## Calculated Young's modulus, minimum optical phonon frequency and lattice parameter b of crystals of space group Cmmm that contain boron

The Young's modulus, minimum optical phonon frequency and lattice parameter b shown here for 6 crystals of space group Cmmm that contain boron come from PET-OMat-S calculations run in UPET 0.3.1.

| crystal | Young's modulus (GPa) | min. optical phonon at Γ (cm⁻¹) | b (Å) |
|---|---|---|---|
| Mn2InB2 | 169 | 94 | 12.7352 |
| AlInFe4B4 | 209 | 110 | 11.7815 |
| AlRe2B2 | 324 | 99 | 11.6226 |
| AlInCo4B4 | 193 | 103 | 11.5412 |
| AlMo2B2 | 373 | 193 | 11.3622 |
| Mg3FeB8 | 321 | 174 | 10.5249 |

Crystals with a larger lattice parameter b tend to have a lower minimum optical phonon frequency. Not every pair fits. The lattice parameter b of AlInFe4B4 is larger than that of AlRe2B2 (11.7815 Å against 11.6226 Å), and still the minimum optical phonon frequency of AlInFe4B4 is higher (110 cm⁻¹ against 99 cm⁻¹).